Longitudinal speed of sound, Debye temperature, Poisson's ratio and shear modulus of crystals of space group Imm2

Below are longitudinal speed of sound, Debye temperature, Poisson's ratio and shear modulus of 10 crystals of space group Imm2. All values were calculated with MACE-MPA-0 in MACE.

| crystal | longitudinal speed of sound (km/s) | elastic Debye temperature (K) | Poisson's ratio | shear modulus (GPa) |
|---|---|---|---|---|
| W3MoC4 | 7.359 | 615 | 0.287 | 228 |
| HfTaWC3 | 6.593 | 552 | 0.263 | 199 |
| Zr3HfNbN5 | 6.917 | 521 | 0.319 | 109 |
| ZnSiO3 | 7.894 | 681 | 0.290 | 94 |
| ScGa2InO6 | 6.819 | 526 | 0.309 | 72 |
| Al5CoPd3 | 5.416 | 367 | 0.341 | 47 |
| CoCu3Ag | 4.541 | 316 | 0.341 | 45 |
| Ga3As2P | 5.145 | 338 | 0.271 | 40 |
| BaSrCa2Sb2O | 3.888 | 240 | 0.247 | 23 |
| Cd4HgTe5 | 2.938 | 146 | 0.337 | 12 |

Between Poisson's ratio and Debye temperature the table shows no evident link.